### A table of density of states near the Fermi level, surface energy and maximum atomic spin moment for films that contain copper

The density of states near the Fermi level, surface energy and maximum atomic spin moment given below for 15 films that contain copper come from calculations with PBEsol in GPAW.

```
crystal,crystal structure,film,DOS within 0.2 eV of the Fermi level (states/eV per atom),surface energy (J/m²),max. spin moment of an atom (μB)
Co2NiCu2(001),Immm,12.4 Å,1.2,3.23,1.785
Co2Ni2Cu(001),Immm,12.4 Å,1.1,2.94,1.857
Co3Cu(100),I4/mmm,5.2 Å,1.4,2.64,1.820
Ni2Cu(100),I4/mmm,6.2 Å,1.4,2.43,0.680
NiCu(110),P4/nmm,7.0 Å,1.1,2.24,0.569
FeCu(110),P4/mmm,8.7 Å,0.9,2.17,2.838
Co2Cu(001),P2/m,12.1 Å,1.1,1.96,1.741
CoCu3(111),Cu3Au type,6.1 Å,1.1,1.81,1.375
AlCo2Cu2(110),Imm2,6.2 Å,0.8,1.79,1.607
MnAl2Cu(110),P4/mmm,4.0 Å,0.6,1.70,2.866
MnInCu4(10-10),P6_3mc,4.2 Å,0.5,1.55,3.805
MnAlCdCu(110),P4mm,8.0 Å,0.6,1.49,3.168
MnCu2Sn(001),Cmcm,4.3 Å,0.6,1.18,3.636
SrMnCuAs2(100),I-4m2,6.0 Å,0.6,1.15,3.309
VCuTeO(100),P4/nmm,5.4 Å,0.5,0.62,2.016
```

As a rule, though not in every case, the crystals with a larger maximum atomic spin moment are those with a lower density of states near the Fermi level. A counterexample is Co3Cu(100), whose maximum atomic spin moment (1.820 μB) is larger than that of NiCu(110) (0.569 μB) but whose density of states near the Fermi level (1.4 states/eV per atom) is higher than the value for NiCu(110) (1.1 states/eV per atom). The maximum atomic spin moment is largest for MnInCu4(10-10) (3.805 μB) and smallest for NiCu(110) (0.569 μB).